Below are maximum gap near the Fermi level and defect formation energy of 13 lithium interstitials, calculated with r2SCAN using VASP.

```
crystal     crystal structure                             defect  max. gap near the Fermi level (eV)  defect formation energy (eV)
Si5GeN8                    Pm  Li interstitial, cell of 29 atoms                                4.50                          2.26
SrF2                 fluorite  Li interstitial, cell of 25 atoms                                7.25                          2.83
BaTiSi3O9               P-6c2  Li interstitial, cell of 29 atoms                                3.65                         -0.26
Ga2O3                    R-3c  Li interstitial, cell of 41 atoms                                3.53                          1.18
Mg2Zn5O7                  R3m  Li interstitial, cell of 43 atoms                                1.11                         -0.17
Na7Al3O8                  P-1  Li interstitial, cell of 37 atoms                                3.57                          1.31
SnS2                    Fd-3m  Li interstitial, cell of 25 atoms                                1.18                         -1.78
BPO4                      I-4  Li interstitial, cell of 31 atoms                                8.04                          2.83
Ba3ZrSn2O9             P4/mmm  Li interstitial, cell of 31 atoms                                2.37                          1.30
AlAs                 wurtzite  Li interstitial, cell of 49 atoms                                2.10                          0.78
SiGe3                    P3m1  Li interstitial, cell of 37 atoms                                0.23                          0.21
MgO2                     Pa-3  Li interstitial, cell of 25 atoms                                2.37                          1.76
Ga3AsP2                    Cm  Li interstitial, cell of 37 atoms                                1.73                          0.64
```

The Li interstitial in BPO4 has the largest maximum gap near the Fermi level (8.04 eV), the Li interstitial in SiGe3 the smallest (0.23 eV). The maximum gap near the Fermi level and the defect formation energy tend to move together: larger maximum gap near the Fermi level, higher defect formation energy. Compare the Li interstitial in BaTiSi3O9 and the Li interstitial in AlAs: the maximum gap near the Fermi level of the Li interstitial in BaTiSi3O9 is larger (3.65 eV against 2.10 eV), while its defect formation energy is lower (-0.26 eV against 0.78 eV). The defects are neutral, and their energies are for atoms exchanged with the pure elements.